Table of c-axis Drude plasma energy, product of resistivity and mean free path, elastic constant C13 and shear modulus for crystals of space group P4/mmm

Each of the 10 crystals of space group P4/mmm in the table was calculated with PBEsol in the unnamed code, and the columns give the c-axis Drude plasma energy, product of resistivity and mean free path, elastic constant C13 and shear modulus that came out.

\begin{tabular}{lrrrr}
\hline
crystal & c-axis Drude plasma energy (eV) & resistivity × mean free path (×10⁻¹⁶ Ω m²) & C13 (GPa) & shear modulus (GPa) \\
\hline
ZrVGe2 & 3.376 & 15.6 & 30.53 & 34 \\
MgTiPt2 & 5.938 & 11.2 & 115.35 & 81 \\
Zn2CuAg & 8.618 & 8.1 & 120.28 & 34 \\
Al2NiRu & 4.543 & 12.2 & 126.32 & 109 \\
CoRuSi2 & 3.515 & 12.1 & 165.41 & 89 \\
Al2CuRh3 & 4.234 & 11.0 & 165.75 & 101 \\
TiNbRu2 & 4.096 & 9.8 & 194.79 & 92 \\
TaNbRu2 & 5.603 & 7.6 & 195.71 & 88 \\
Ti2Ru3W & 4.015 & 9.9 & 199.41 & 114 \\
AlRu3Mo2 & 4.859 & 6.3 & 239.34 & 115 \\
\hline
\end{tabular}

Among these crystals, ZrVGe2 has the lowest elastic constant C13, 30.53 GPa, while AlRu3Mo2 has the highest elastic constant C13, 239.34 GPa. If you compare two crystals from the table, the one with the higher elastic constant C13 usually also has the higher shear modulus. The tendency does not hold for TaNbRu2 and Al2NiRu. The elastic constant C13 of TaNbRu2 is higher, 195.71 GPa compared with 126.32 GPa, but its shear modulus, 88 GPa, is lower than that of Al2NiRu, 109 GPa. For the 6 crystals that contain ruthenium, the elastic constant C13 averages 186.83 GPa, compared with 107.98 GPa for all the others.